# Values of defect formation energy and outward shift of the neighbours for point defects in crystals that contain niobium

Here you'll find 8 point defects in crystals that contain niobium. For each, the defect formation energy and outward shift of the neighbours were calculated with PBE+D3(BJ) in the unnamed code.

```
crystal     crystal structure                                               defect  defect formation energy (eV)  mean outward shift of neighbours (Å)
NbSnS4                   P2/m  S vacancy (next to 2 Nb and 1 Sn), cell of 23 atoms                          1.50                                  0.38
NbWTeS3                  P3m1            S vacancy (site 2 of 3), cell of 23 atoms                          3.83                                 −0.03
TaNbTe2S2               P-6m2                         Te vacancy, cell of 23 atoms                          1.66                                 −0.19
NbSeS                  P6_3mc                   Se-on-S antisite, cell of 24 atoms                          0.47                                  0.07
Nb2W2Se3S5               P3m1     S-on-Se antisite (site 2 of 3), cell of 48 atoms                         −0.59                                 −0.03
TiNbS4                  P-6m2                  Ti-on-Nb antisite, cell of 24 atoms                         −0.12                                 −0.02
NbWS4                   P-6m2                   Nb-on-W antisite, cell of 24 atoms                         −0.70                                  0.03
NbI2O                      C2                          O vacancy, cell of 31 atoms                          5.21                                  0.20
```

At 5.21 eV, the defect formation energy of the O vacancy in NbI2O is the highest defect formation energy here. The lowest defect formation energy is that of the Nb-on-W antisite in NbWS4, at −0.70 eV. There is no clear connection between the defect formation energy and the outward shift of the neighbours for these crystals. The defect energies are for neutral defects, with atoms taken from or given to the pure elements.